Listed here are 13 crystals of four elements together with their Poisson's ratio and elastic constant C12, each value having been calculated at the PET-OMAD-S level in UPET.

\begin{tabular}{lrr}
\hline
crystal & Poisson's ratio & C12 (GPa) \\
\hline
AlIn4Sb2As3 (R3m) & 0.2971 & 32.85 \\
GeSn2Pb4C (P3m1) & 0.4035 & 35.39 \\
AlGaIn2S6 (R3) & 0.3437 & 75.30 \\
Cd2SiSnP4 (I-4) & 0.3037 & 58.37 \\
AlInB2N4 (R3m) & 0.3656 & 214.70 \\
Al4SbAsN2 (P-42m) & 0.3604 & 60.29 \\
Ta2NbCN2 (P-6m2) & 0.2532 & 167.86 \\
HfTiWC3 (P3m1) & 0.2363 & 148.19 \\
HgSnAsN (P3m1) & 0.3225 & 50.95 \\
LiMgPtSn (F-43m) & 0.3112 & 80.32 \\
Ta2Nb2CN (P3m1) & 0.3371 & 122.38 \\
La2ZnNiS6 (R-3) & 0.3727 & 73.48 \\
Cs2GeSnI6 (P4/m) & 0.2867 & 18.08 \\
\hline
\end{tabular}

Of all the entries, AlInB2N4 shows the highest elastic constant C12 (214.70 GPa) and Cs2GeSnI6 the lowest (18.08 GPa). The elastic constant C12 and the Poisson's ratio show no evident connection across these crystals. Averaged over the 5 crystals that contain tin, the elastic constant C12 is 48.62 GPa. For the remaining crystals the average is 111.88 GPa.